## Table of surface energy and mean nearest-neighbour distance for films with (100) faces

Using LAMMPS with rigid-ion Morse, I obtained the surface energy and mean nearest-neighbour distance of 10 films with (100) faces, listed in the table below.

| crystal | crystal structure | film | surface energy (J/m²) | mean nearest-neighbour distance (Å) |
|---|---|---|---|---|
| MgSiO3(100) | C2/m | 20.8 Å | 1.229 | 1.76 |
| SnO2(100) | Pbcn | 9.5 Å | 2.639 | 1.98 |
| TiSiO4(100) | Cmmm | 15.7 Å | 1.964 | 1.80 |
| TiO2(100) | C2/m | 17.6 Å | 1.309 | 1.83 |
| MgZn5O6(100) | C2 | 4.8 Å | 1.291 | 1.91 |
| Mg5ZnO6(100) | C2/m | 12.7 Å | 1.104 | 2.11 |
| MgZnO2(100) | Pmmn | 7.5 Å | 1.984 | 2.03 |
| ZrTiO4(100) | Pmn2_1 | 7.9 Å | 0.901 | 1.85 |
| GeO2(100) | rutile | 13.3 Å | 2.099 | 1.84 |
| ScAlO3(100) | C2/m | 12.3 Å | 1.005 | 1.81 |

In this set, the surface energy is highest for SnO2(100) and lowest for ZrTiO4(100). The surface energy and the mean nearest-neighbour distance do not appear to be related in any clear way here.